Crystals of space group P-6m2: elastic constant C33, elastic constant C13 and elastic constant C12

Here we give the elastic constant C33, elastic constant C13 and elastic constant C12 of 16 crystals of space group P-6m2. The values come from MACE-MPA-0 calculations in MACE.

\begin{tabular}{lrrr}
\hline
crystal & C33 (GPa) & C13 (GPa) & C12 (GPa) \\
\hline
Mn6AuIr & 137.16 & -30 & 14.9 \\
K3ICl2 & 36.54 & 8 & 14.0 \\
CaMg4Sc & 63.40 & 20 & 21.7 \\
BaCaZn2Ge2 & 48.97 & 28 & 31.0 \\
La2Be3As4 & 119.45 & 28 & 41.8 \\
Ge3Sn & 108.54 & 35 & 46.0 \\
Y4P2O3 & 179.58 & 72 & 75.7 \\
Th2AlAu3 & 97.32 & 76 & 107.1 \\
Ga2AgAuO4 & 378.72 & 82 & 80.2 \\
NdCoAuSi3 & 241.83 & 84 & 155.3 \\
NbCo6W & 448.94 & 155 & 169.7 \\
Co4WMo3 & 380.05 & 160 & 261.8 \\
TiTa8AlC6 & 399.99 & 172 & 192.9 \\
TiNb2N3 & 719.86 & 193 & 216.0 \\
CoRu2W & 525.07 & 227 & 206.7 \\
NbCrC2 & 533.45 & 234 & 218.3 \\
\hline
\end{tabular}

TiNb2N3 has the highest elastic constant C33 in the table, 719.86 GPa. K3ICl2 has the lowest, 36.54 GPa. The elastic constant C33 and the elastic constant C13 tend to rise together. A higher elastic constant C33 usually comes with a higher elastic constant C13. BaCaZn2Ge2 and Mn6AuIr are a counterexample. With 137.16 GPa against 48.97 GPa, Mn6AuIr has the higher elastic constant C33. But its elastic constant C13 is lower: −30 GPa, against 28 GPa for BaCaZn2Ge2. Group the crystals that contain niobium. There are 3 of them, with a mean elastic constant C33 of 567.42 GPa. The others average 208.97 GPa.